# Calculated volume per atom and density of states near the Fermi level: crystals of space group P4mm

The table lists volume per atom and density of states near the Fermi level for 10 crystals of space group P4mm, calculated with PBE in VASP 6.6.1.

| crystal | volume per atom (Å³) | DOS within 0.2 eV of the Fermi level (states/eV per atom) |
|---|---|---|
| MgV2C2 | 14.396 | 0.562 |
| Hf2V2SiGe | 16.320 | 0.442 |
| La2Pd3IrSn4 | 22.993 | 0.615 |
| TiAlRhIr | 14.479 | 0.801 |
| Al3CuPtRh3 | 13.624 | 0.238 |
| Ta3W3N4 | 11.777 | 0.282 |
| BaYFeCuO5 | 13.207 | 0.205 |
| La2Pd3IrGe4 | 19.668 | 0.591 |
| Mo2Si3Ge | 14.035 | 0.107 |
| KTaFeBiO6 | 16.396 | 0.375 |

Volume per atom ranges from 11.777 Å³ for Ta3W3N4 to 22.993 Å³ for La2Pd3IrSn4. Density of states near the Fermi level and volume per atom tend to rise together: where density of states near the Fermi level is higher, volume per atom is mostly larger. Compare Ta3W3N4 and Mo2Si3Ge: density of states near the Fermi level 0.282 states/eV per atom against 0.107 states/eV per atom, volume per atom 11.777 Å³ against 14.035 Å³. Here the higher density of states near the Fermi level comes with a volume per atom that is smaller. The mean volume per atom is 19.047 Å³ among the 3 crystals that contain iridium and 14.251 Å³ among the others.